## A table of crystals of three elements and their band gap and refractive index

We calculated the band gap and refractive index for 6 crystals of three elements with RPBE in VASP, and the results are listed below. Keep in mind that the structures were first relaxed with PBEsol, and only then were the values calculated with another method. Band gaps from RPBE tend to come out smaller than measured values.

```
crystal  structure  band gap (eV)  long-wavelength refractive index
Rb2PtH6      Fm-3m           4.23                               1.6
K2PtH6       Fm-3m           4.17                               1.7
Cs2PtH6      Fm-3m           4.05                               1.7
Na2PtH6      Fm-3m           3.71                               1.8
Al3As2P     Cmc2_1           1.88                               3.0
Al2AsP         R3m           1.46                               2.9
```

Crystals with a larger band gap mostly have a lower refractive index. Al3As2P and Al2AsP go against this. With 1.88 eV, Al3As2P has the larger band gap (for Al2AsP it is 1.46 eV), but the refractive index of Al3As2P, 3.0, is higher than that of Al2AsP, 2.9. For Na2PtH6 1.8, K2PtH6 1.7, Rb2PtH6 1.6, Cs2PtH6 1.7, where one element moves down its group and the rest stays the same, the refractive index does not follow a single direction.